Densities of states near the Fermi level for crystals that contain cobalt

For 15 crystals that contain cobalt, the densities of states near the Fermi level were calculated in FLEUR MaX-R8.1 at the LDA level and are listed in the table. All calculations start from structures relaxed with r2SCAN. Only the mean atomic mass is not a calculated value. It is derived from the formula.

| crystal | mean atomic mass (u) | DOS within 0.2 eV of the Fermi level (states/eV per atom) |
|---|---|---|
| Al3Co (P6_3/mmc) | 35 | 0.20 |
| CoNi2PdSi4 (Pm) | 49 | 0.27 |
| Co2CuPdO4 (P2/m) | 44 | 0.31 |
| Co2CuPtO4 (P2/m) | 55 | 0.35 |
| CoNiPt2Ge4 (Pm) | 100 | 0.39 |
| CoPdPtSi3 (P4mm) | 74 | 0.51 |
| CoP (Pnma) | 45 | 0.55 |
| CoP (NiAs type) | 45 | 0.55 |
| In3CoNi2 (Cmmm) | 87 | 0.61 |
| Ti3Co4Pt (R-3m) | 72 | 0.75 |
| TiNb2CoCu6 (P4mm) | 67 | 0.81 |
| Ta2Co (I4/mcm) | 140 | 0.85 |
| Hf2Co (I4/mcm) | 139 | 1.03 |
| LaCo5 (P6/mmm) | 72 | 1.81 |
| NbCo2Ir (Heusler) | 101 | 2.10 |

NbCo2Ir has the highest density of states near the Fermi level, at 2.10 states/eV per atom. Al3Co has the lowest, at 0.20 states/eV per atom. The density of states near the Fermi level and the mean atomic mass tend to rise together: where the density of states near the Fermi level is higher, the mean atomic mass is usually higher. An exception appears with TiNb2CoCu6, whose density of states near the Fermi level of 0.81 states/eV per atom exceeds that of CoNiPt2Ge4 (0.39 states/eV per atom). Its mean atomic mass, 67 u, is nevertheless lower than that of CoNiPt2Ge4, 100 u. CoP (Pnma) and Co2CuPtO4 also go against the trend: CoP (Pnma) has the higher density of states near the Fermi level (0.55 states/eV per atom against 0.35 states/eV per atom), yet its mean atomic mass is lower than that of Co2CuPtO4 (45 u against 55 u).